# Results for point defects in crystals that contain germanium: maximum gap near the Fermi level, change in volume per atom and distance to the site's neighbours

The maximum gap near the Fermi level, change in volume per atom and distance to the site's neighbours of 9 point defects in crystals that contain germanium were computed with GPAW, using PBE, and are shown in the following table.

| crystal | crystal structure | defect | max. gap near the Fermi level (eV) | change in volume (%) | mean distance to neighbours (Å) |
|---|---|---|---|---|---|
| GeSeS | Cc | 8.33% Ga | 1.89 | -1.321 | 2.38 |
| Si3Ge3N8 | P-6 | Ce-doped, cell of 28 atoms | 1.36 | 6.533 | 2.15 |
| SiGe3O8 | P2/m | 6.25% F | 1.17 | 3.844 | 2.05 |
| Si5GeC4 | I-4 | Sn-doped, cell of 40 atoms | 0.93 | 2.275 | 2.18 |
| In2Ge2O7 | C2/m | 7.14% N | 0.88 | -0.472 | 1.86 |
| SiGeO4 | Cmmm | Fe-doped, cell of 24 atoms | 0.50 | 1.614 | 1.89 |
| SiGe | C2/c | Sb-doped, cell of 32 atoms | 0.46 | 2.485 | 2.63 |
| Si7Ge | P-43m | 25% Ga | 0.40 | 0.140 | 2.42 |
| Si7Ge5 | Cm | Ga-doped, cell of 24 atoms | 0.38 | 0.313 | 2.43 |

The change in volume per atom ranges from -1.321 % for GeSeS with 8.33% Ga to 6.533 % for Ce-doped Si3Ge3N8. In this table, the maximum gap near the Fermi level and the change in volume per atom show no clear relation.